## Maximum atomic spin moment, formation energy and volume per atom of crystals that contain chromium

For 13 crystals that contain chromium, the maximum atomic spin moment, formation energy and volume per atom were calculated with PBEsol in VASP, and the results are collected below. The mean atomic mass in the table is not a result of the calculations but follows directly from the formula.

\begin{tabular}{lrrrrr}
\hline
crystal & structure & mean atomic mass (u) & max. spin moment of an atom (μB) & formation energy (eV/atom) & volume per atom (Å³) \\
\hline
ZnCr4SnC2 & P-6m2 & 52.01 & 0.6 & -0.0149 & 11.58 \\
Cr3PtTe3Se & P3m1 & 101.60 & 3.3 & -0.0154 & 20.09 \\
CrFeAuPt & Pmm2 & 124.97 & 2.9 & -0.0204 & 14.16 \\
Cr2GaAs & P2\_1 & 62.16 & 1.2 & -0.0487 & 13.06 \\
CrNiAs & Pmm2 & 61.87 & 2.5 & -0.1024 & 12.94 \\
CrAlFe2 & Heusler & 47.67 & 1.0 & -0.2000 & 10.95 \\
TiCr3N4 & Pm-3m & 32.49 & 2.3 & -0.8842 & 8.74 \\
ZrCrN2 & P-3m1 & 42.81 & 2.2 & -0.9933 & 10.40 \\
ZrNbCrN3 & Imm2 & 46.36 & 2.3 & -1.2085 & 10.35 \\
Ti4Cr3N7 & C2/m & 31.82 & 2.1 & -1.3650 & 8.93 \\
Hf3Ti3Cr2N8 & Immm & 55.94 & 2.4 & -1.5907 & 10.04 \\
Li2CrCoO4 & C2/m & 23.60 & 2.6 & -1.8574 & 8.19 \\
Rb3CrF6 & I4/mmm & 42.24 & 2.8 & -2.7274 & 19.12 \\
\hline
\end{tabular}

At 20.09 Å³, the volume per atom of Cr3PtTe3Se is the largest in the table. At the other end stands Li2CrCoO4, whose volume per atom of 8.19 Å³ is the smallest. The volume per atom and the mean atomic mass largely go together: a larger volume per atom usually comes with a higher mean atomic mass. Rb3CrF6 and Hf3Ti3Cr2N8 provide a counterexample. The volume per atom of Rb3CrF6 is larger (19.12 Å³ against 10.04 Å³), but the mean atomic mass of Rb3CrF6 is lower (42.24 u against 55.94 u).